Computed birefringence, electronic permittivity and minimum direct gap across crystals that contain oxygen

Below are 10 crystals that contain oxygen with their birefringence, electronic permittivity and minimum direct gap. All values were calculated in Quantum ESPRESSO at the PBEsol level. All crystal structures had first been relaxed with LDA.

| crystal | structure | birefringence, extraordinary less ordinary index | electronic relative permittivity | minimum direct gap (eV) |
|---|---|---|---|---|
| MgO | zinc blende | 0.000 | 3.072 | 3.7 |
| BaTiO3 | P4mm | −0.102 | 6.370 | 2.1 |
| LiAlO2 | R-3m | −0.054 | 3.110 | 6.9 |
| AlAgO2 | R-3m | 0.238 | 5.643 | 2.2 |
| BaTiO3 | cubic perovskite | 0.000 | 6.736 | 1.9 |
| BaZrO3 | cubic perovskite | 0.000 | 4.938 | 3.4 |
| K2TaNbO6 | Fm-3m | 0.000 | 5.869 | 1.8 |
| BaTiO3 | R3m | −0.062 | 6.218 | 2.4 |
| HfO2 | rutile | 0.125 | 4.612 | 4.1 |
| SiO2 | rutile | 0.048 | 3.457 | 5.7 |

On the whole, crystals with a higher electronic permittivity have a smaller minimum direct gap, though not without exception. The trend fails for BaTiO3 (P4mm) and K2TaNbO6. Although the electronic permittivity of BaTiO3 (P4mm) is higher (6.370, against 5.869), its minimum direct gap is larger, at 2.1 eV against 1.8 eV. Taking only the 3 crystals that contain titanium gives a mean minimum direct gap of 2.1 eV. All other entries give 4.0 eV.